Density and minimum direct gap for a set of crystals that contain fluorine

Shown below are 9 crystals that contain fluorine with their density and minimum direct gap. All values were calculated with LDA using GPAW.

| crystal | structure | density (g/cm³) | minimum direct gap (eV) |
|---|---|---|---|
| LiF | zinc blende | 2.2 | 7.64 |
| MgF2 | rutile | 3.3 | 7.06 |
| BaClF | P4/nmm | 4.9 | 5.08 |
| BaBrF | P4/nmm | 5.5 | 4.56 |
| BaIF | P4/nmm | 5.9 | 3.66 |
| Y2BrNF2 | P-6m2 | 5.2 | 2.49 |
| K2WGeF12 | Cmmm | 4.0 | 1.87 |
| BaAgSF | P4/nmm | 6.3 | 1.41 |
| BiTeF | P6_3mc | 7.8 | 1.33 |

Of the crystals in the table, BiTeF has the highest density at 7.8 g/cm³, and LiF has the lowest, at 2.2 g/cm³. The minimum direct gap and the density broadly move in opposite directions: where the minimum direct gap is larger, the density is mostly lower. One counterexample is BaBrF, whose minimum direct gap of 4.56 eV is larger than that of K2WGeF12 (1.87 eV), although its density, 5.5 g/cm³, is higher than the 4.0 g/cm³ of K2WGeF12. A steady rise in density is seen in BaClF 4.9 g/cm³, BaBrF 5.5 g/cm³, BaIF 5.9 g/cm³, where one element moves down its group and the rest stays unchanged. Not all of these crystals have necessarily been made. Such calculations cannot tell which can be, and some exist only on paper.